A look at volume per atom and density in crystals of space group Immm

None of the numbers below were measured. The volume per atom and density of these 10 crystals of space group Immm were calculated with r2SCAN in the unnamed code. The mean atomic mass is simply worked out from the formula, not calculated like the other properties.

<table>
<tr><th>crystal</th><th>mean atomic mass (u)</th><th>volume per atom (Å³)</th><th>density (g/cm³)</th></tr>
<tr><td>Rb2BiSb2</td><td>124.69</td><td>38.38</td><td>5.4</td></tr>
<tr><td>Ba2BiSb2</td><td>145.43</td><td>37.34</td><td>6.5</td></tr>
<tr><td>Br</td><td>79.90</td><td>31.57</td><td>4.2</td></tr>
<tr><td>Cs2O2</td><td>74.45</td><td>26.29</td><td>4.7</td></tr>
<tr><td>YSe2</td><td>82.28</td><td>25.82</td><td>5.3</td></tr>
<tr><td>Sr2CdPt2</td><td>135.56</td><td>24.89</td><td>9.0</td></tr>
<tr><td>Sc2Al</td><td>38.96</td><td>22.88</td><td>2.8</td></tr>
<tr><td>La2FeCo2C</td><td>77.26</td><td>17.88</td><td>7.2</td></tr>
<tr><td>Sr2CuO3</td><td>47.80</td><td>14.41</td><td>5.5</td></tr>
<tr><td>SnO3</td><td>41.68</td><td>10.82</td><td>6.4</td></tr>
</table>

Of all the crystals here, Rb2BiSb2 has the largest volume per atom (38.38 Å³) and SnO3 the smallest (10.82 Å³). Here volume per atom and mean atomic mass go hand in hand. Where the volume per atom is larger, the mean atomic mass is usually higher too. Not every crystal fits. Br has a volume per atom of 31.57 Å³ and Sr2CdPt2 one of 24.89 Å³, so the volume per atom of Br is larger. Yet the mean atomic mass of Br is lower: 79.90 u against 135.56 u. Among the 3 crystals that contain oxygen, the mean volume per atom is 17.17 Å³. The remaining crystals average 28.39 Å³.